**Films that contain phosphorus, with calculated work function, surface energy and mean nearest-neighbour distance**

The table lists 16 films that contain phosphorus with their work function, surface energy and mean nearest-neighbour distance. All values were calculated with PBEsol in GPAW.

| crystal | crystal structure | film | work function (eV) | surface energy (J/m²) | mean nearest-neighbour distance (Å) |
|---|---|---|---|---|---|
| As3P(10-11) | R-3m | 10.8 Å | 4.550 | 0.339 | 2.40 |
| Li2AuP(0001) | P6_3/mmc | 11.6 Å | 1.853 | 0.447 | 2.52 |
| Na3P(10-10) | P6_3/mmc | 12.8 Å | 3.053 | 0.806 | 2.75 |
| Al2BAsP2(100) | I-4m2 | 9.1 Å | 5.003 | 0.829 | 2.19 |
| Al2BP3(100) | I-4m2 | 5.4 Å | 5.298 | 1.085 | 2.17 |
| MoAsP(010) | Cmc2_1 | 17.2 Å | 4.786 | 1.248 | 2.37 |
| PdP2(001) | C2/c | 5.0 Å | 5.079 | 1.532 | 2.24 |
| MoP2(010) | Cmc2_1 | 22.3 Å | 4.850 | 1.581 | 2.27 |
| WP2(100) | C2/m | 11.1 Å | 4.719 | 1.794 | 2.40 |
| Hf4NiP(101) | P4/mcc | 6.0 Å | 3.669 | 2.094 | 2.61 |
| ZrCuSiP(100) | P4/nmm | 5.3 Å | 4.694 | 2.103 | 2.43 |
| Nb2AsP(100) | Pmm2 | 15.2 Å | 4.645 | 2.616 | 2.52 |
| TaP(110) | I4_1md | 8.2 Å | 4.083 | 2.617 | 2.46 |
| TaNbAsP(010) | Cm | 6.7 Å | 4.728 | 2.690 | 2.48 |
| RuP2(100) | Pnnm | 10.2 Å | 4.994 | 2.740 | 2.25 |
| MnP(100) | Pnma | 10.3 Å | 4.909 | 2.904 | 2.26 |

Among these crystals, the work function is largest for Al2BP3(100) (5.298 eV). It is smallest for Li2AuP(0001) (1.853 eV). As a rule, a larger work function comes with a smaller mean nearest-neighbour distance. The trend is clear but not strict. TaNbAsP(010) and As3P(10-11) go against this tendency. TaNbAsP(010) has the larger work function of the two (4.728 eV against 4.550 eV). Yet its mean nearest-neighbour distance is larger (2.48 Å against 2.40 Å).